Using PBE+D3(BJ) in SIESTA 5.4.2, we calculated the density, mean nearest-neighbour distance and minimum direct gap of 19 crystals of two elements, and the results are listed below. The column for mean atomic mass is taken from the formula of each crystal, not from the calculations.

| crystal | structure | density (g/cm³) | mean nearest-neighbour distance (Å) | minimum direct gap (eV) | mean atomic mass (u) |
|---|---|---|---|---|---|
| SnO2 | P4_2/mnm | 6.52 | 2.0994 | 0.205 | 50.24 |
| TeSe5 | C2 | 5.52 | 2.5511 | 0.268 | 87.08 |
| SnSe2 | CdI2 type | 5.83 | 2.7600 | 0.576 | 92.22 |
| InS | P-6m2 | 4.63 | 2.5542 | 0.693 | 73.44 |
| CuBr | zinc blende | 5.23 | 2.4549 | 0.961 | 71.72 |
| ZnSe | P6_222 | 5.92 | 2.4827 | 1.179 | 72.18 |
| Na2S3 | Cmc2_1 | 2.32 | 2.4287 | 1.274 | 28.43 |
| HgF2 | fluorite | 9.06 | 2.4215 | 1.287 | 79.53 |
| SnS2 | P6_3mc | 4.47 | 2.6070 | 1.306 | 60.94 |
| SiS2 | CdI2 type | 2.88 | 2.3157 | 2.008 | 30.74 |
| AlAs | zinc blende | 3.65 | 2.4696 | 2.055 | 50.95 |
| ZnS | P6_3mc | 4.08 | 2.3436 | 2.412 | 48.72 |
| SnF4 | I4/mmm | 4.79 | 1.9920 | 2.776 | 38.94 |
| SiS2 | P2_1/c | 2.36 | 2.1511 | 2.781 | 30.74 |
| SiS2 | Ibam | 2.23 | 2.1571 | 2.813 | 30.74 |
| BP | zinc blende | 2.96 | 1.9664 | 3.441 | 20.89 |
| CdCl2 | R-3m | 4.11 | 2.6606 | 3.652 | 61.10 |
| Si3N4 | I-43d | 3.45 | 1.7514 | 4.161 | 20.04 |
| BeBr2 | Ibam | 3.61 | 2.2131 | 5.446 | 56.27 |

In most cases, the crystals with a larger mean nearest-neighbour distance also show a higher mean atomic mass. Exceptions exist. Take Na2S3: its mean nearest-neighbour distance, 2.4287 Å, is larger than that of SnO2, 2.0994 Å. Yet its mean atomic mass, 28.43 u, is lower than that of SnO2, 50.24 u. The same happens with SnS2 and HgF2: SnS2 has a larger mean nearest-neighbour distance than HgF2 (2.6070 Å vs. 2.4215 Å) but a lower mean atomic mass (60.94 u vs. 79.53 u). Na2S3 and HgF2 have nearly the same mean nearest-neighbour distance (2.4287 Å and 2.4215 Å), but their mean atomic mass differs clearly: 28.43 u against 79.53 u.